Here we give the net spin moments per atom for 9 crystals of space group Cm. These are calculated values, obtained with HSE06 in the unnamed code. Before these calculations, all structures were relaxed with a different method, PBE. Unlike the other columns, the mean atomic mass comes from the formula alone, not from the calculations.

<table>
<tr><th>crystal</th><th>net moment per atom (μB)</th><th>mean atomic mass (u)</th></tr>
<tr><td>MnAlGaFeF10</td><td>0.643</td><td>28.4</td></tr>
<tr><td>Mn2PCl</td><td>0.000</td><td>44.1</td></tr>
<tr><td>Zn5FeO6</td><td>0.336</td><td>39.9</td></tr>
<tr><td>Mn2PF</td><td>0.000</td><td>40.0</td></tr>
<tr><td>Mn2PI</td><td>0.000</td><td>66.9</td></tr>
<tr><td>Mn2PBr</td><td>0.000</td><td>55.2</td></tr>
<tr><td>Ti2Nb3CrN6</td><td>0.154</td><td>42.5</td></tr>
<tr><td>V3MoO8</td><td>0.417</td><td>31.4</td></tr>
<tr><td>Ta3MoO8</td><td>0.183</td><td>63.9</td></tr>
</table>

Sorting the table by net spin moment per atom shows the mean atomic mass mostly decreasing as the net spin moment per atom increases. The rule does not hold for every pair. Although Ta3MoO8 has the larger net spin moment per atom (0.183 μB, compared with 0.000 μB for Mn2PF), its mean atomic mass of 63.9 u is higher than the 40.0 u of Mn2PF. Among the crystals that contain phosphorus, 4 in number, the mean net spin moment per atom is 0.000 μB, against 0.347 μB among the others.